Using CP2K at the PBE level, I obtained the ionisation energy and band gap of 16 films with (11-20) faces, as listed below. All structures were first relaxed with r2SCAN, and I used them as they were.

| crystal | crystal structure | film | ionisation energy (eV) | band gap (eV) |
|---|---|---|---|---|
| Al2O3(11-20) | R3m | 9.1 Å | 6.6 | 3.4 |
| LuGaO3(11-20) | R3c | 5.4 Å | 6.3 | 2.7 |
| Y2ScAlO6(11-20) | P-6m2 | 3.5 Å | 5.8 | 3.6 |
| Al3SbAs2(11-20) | P3m1 | 4.1 Å | 5.4 | 1.9 |
| KSrCO3F(11-20) | P-6m2 | 7.8 Å | 5.3 | 3.5 |
| CdPbSeS(11-20) | P3m1 | 4.1 Å | 5.2 | 0.8 |
| Hg5Te2S3(11-20) | R3m | 4.4 Å | 5.2 | 1.6 |
| GaInSb2(11-20) | R3m | 4.5 Å | 4.9 | 1.1 |
| GaIn2Sb2As(11-20) | P3m1 | 6.6 Å | 4.7 | 0.3 |
| SiGe(11-20) | P-6m2 | 9.8 Å, H-capped | 4.6 | 1.3 |
| AlGa2InSb4(11-20) | R3m | 8.8 Å | 4.6 | 0.8 |
| BaNa2S2(11-20) | P-3m1 | 9.1 Å | 4.3 | 2.4 |
| KYS2(11-20) | R-3m | 6.1 Å | 4.3 | 1.8 |
| SrAgAs(11-20) | P6_3/mmc | 8.9 Å | 3.7 | 0.2 |
| BaAgBi(11-20) | P6_3/mmc | 9.8 Å | 3.5 | 0.4 |
| Rb2PtC2(11-20) | P-3m1 | 8.2 Å | 2.3 | 0.4 |

The ionisation energy is highest for Al2O3(11-20), with 6.6 eV, and lowest for Rb2PtC2(11-20), with 2.3 eV. In most cases, the crystal with the larger band gap also has the higher ionisation energy. The tendency does not hold for BaNa2S2(11-20) and CdPbSeS(11-20): although the band gap of BaNa2S2(11-20) (2.4 eV) is larger than that of CdPbSeS(11-20) (0.8 eV), the ionisation energy of BaNa2S2(11-20) (4.3 eV) is lower than that of CdPbSeS(11-20) (5.2 eV). Comparing KYS2(11-20) with GaIn2Sb2As(11-20) gives another exception: although KYS2(11-20) has the larger band gap, 1.8 eV against 0.3 eV, its ionisation energy (4.3 eV) is lower than that of GaIn2Sb2As(11-20) (4.7 eV). Of the crystals in the table, 4 contain oxygen. Their mean ionisation energy is 6.0 eV, against 4.4 eV for the remaining ones.